**Table of Debye temperature, density, Grüneisen parameter and entropy at 298 K for crystals of space group Cmcm**

Values of Debye temperature, density, Grüneisen parameter and entropy at 298 K for 8 crystals of space group Cmcm follow. They were calculated with PET-OMAD-S in UPET 0.3.1.

| crystal | elastic Debye temperature (K) | density (g/cm³) | Grüneisen parameter at 300 K | entropy at 298 K (J/(K·mol of atoms)) |
|---|---|---|---|---|
| SrPd | 201 | 6.152 | 1.2 | 45.8 |
| HfSi | 361 | 10.265 | 1.7 | 28.6 |
| VInO4 | 414 | 4.669 | 0.6 | 19.8 |
| VGaO4 | 528 | 4.444 | 1.1 | 17.2 |
| ScSi | 570 | 3.442 | 1.4 | 22.8 |
| MgSO4 | 613 | 2.996 | 1.1 | 15.1 |
| NbB | 685 | 7.664 | 1.5 | 17.0 |
| VAlO4 | 725 | 3.644 | 0.7 | 14.1 |

On the whole, the entropy at 298 K is lower where the Debye temperature is higher. Compared with VInO4, ScSi has the higher Debye temperature (570 K against 414 K), yet its entropy at 298 K of 22.8 J/(K·mol of atoms) is higher than the 19.8 J/(K·mol of atoms) of VInO4.